The following table gives lattice parameter c, density and Fermi velocity for 7 crystals of space group R-3m that contain nitrogen. The values were obtained with LDA, as implemented in SIESTA 5.4.2.

| crystal | c (Å) | density (g/cm³) | mean Fermi velocity (×10⁵ m/s) |
|---|---|---|---|
| Ta2N | 15.130 | 16.174 | 4.4 |
| RuMoN2 | 13.244 | 9.771 | 4.7 |
| ScHfN2 | 15.413 | 9.499 | 9.0 |
| GaSbN2 | 16.198 | 7.502 | 4.9 |
| Zr2SeN | 18.291 | 7.354 | 5.2 |
| ZrTiN2 | 15.096 | 6.652 | 7.1 |
| CdGeN2 | 16.879 | 5.708 | 2.7 |

The Fermi velocity ranges from 2.7 ×10⁵ m/s for CdGeN2 to 9.0 ×10⁵ m/s for ScHfN2. No clear link between the Fermi velocity and the lattice parameter c is apparent in these data.